## Calculated density and formation energy for crystals of four elements

The table lists the density and formation energy of 14 crystals of four elements, calculated with PBE in VASP.

```
crystal,structure,density (g/cm³),formation energy (eV/atom)
TaSi4Ge4C,R3m,5.00,0.37
ZnTlCuSb2,Pmmm,7.41,0.15
GaIn3Bi2As2,P-4m2,6.16,-0.09
Al4GaIn2Sb7,Imm2,4.69,-0.14
Cu2HgSiSe4,I-4,5.94,-0.27
TiTa2NbSi8,Pmm2,6.74,-0.37
Cr2WMoN4,Cm,9.88,-0.39
Ni3PdSiGe,P2_1/m,8.55,-0.41
YZnCuP2,P3m1,5.18,-0.79
ZrNbWN3,I4mm,10.24,-0.83
Cs5KZnSe4,Cc,4.00,-1.05
SrAl2SnO6,R32,5.49,-2.43
Sr2HfRuO6,C2/m,6.96,-2.61
Sr3HfTi2O9,P-3m1,5.86,-3.23
```

Of the crystals listed, ZrNbWN3 had the highest density (10.24 g/cm³) and Cs5KZnSe4 the lowest (4.00 g/cm³). Within this set of crystals, the formation energy showed no clear dependence on the density. The formation energy of Cu2HgSiSe4 (-0.27 eV/atom) and that of Sr3HfTi2O9 (-3.23 eV/atom) differed clearly, although their density was nearly the same, at 5.94 g/cm³ and 5.86 g/cm³.